Films that contain gallium: mean nearest-neighbour distance, electron affinity and ionisation energy

We calculated the mean nearest-neighbour distance, electron affinity and ionisation energy of 11 films that contain gallium. The method was PBE, and the program was VASP.

```
crystal             crystal structure    film  mean nearest-neighbour distance (Å)  electron affinity (eV)  ionisation energy (eV)
Al3Ga2As2P3(11-20)                R3m   4.0 Å                                2.342                   3.707                     5.7
Al2Ga3As4P(11-20)                 R3m   4.0 Å                                2.391                   3.660                     5.5
AlGa2P3(100)                   Cmc2_1  17.5 Å                                2.361                   3.835                     5.4
Al3Ga2As3P2(100)                 Imm2   6.0 Å                                2.400                   4.945                     5.3
Ga5SbP4(100)                     Imm2   6.0 Å                                2.398                   4.791                     5.2
Ga2InAsP2(100)                   Imm2   6.1 Å                                2.420                   4.628                     5.1
AlGa2As2P(010)                   Imm2  12.0 Å                                2.412                   4.109                     5.1
Al3Ga2Sb2As3(010)                  Cm   6.3 Å                                2.519                   4.808                     5.0
Ga2InSbAs2(11-20)                P3m1   6.4 Å                                2.565                   4.485                     4.8
AlGa2Sb3(100)                    Imm2   6.6 Å                                2.688                   4.577                     4.7
CaGa2As2(11-20)                  R-3m   4.0 Å                                2.536                   3.043                     4.1
```

In this table, the mean nearest-neighbour distance mostly falls as the ionisation energy rises. A few crystals may depart from this. Compare Al2Ga3As4P(11-20) with AlGa2P3(100). The ionisation energy is 5.5 eV for Al2Ga3As4P(11-20) and 5.4 eV for AlGa2P3(100). The mean nearest-neighbour distance, however, is 2.391 Å for Al2Ga3As4P(11-20) and 2.361 Å for AlGa2P3(100), so that of Al2Ga3As4P(11-20) is larger. Of all crystals listed, AlGa2Sb3(100) has the largest mean nearest-neighbour distance (2.688 Å). Al3Ga2As2P3(11-20) has the smallest mean nearest-neighbour distance (2.342 Å).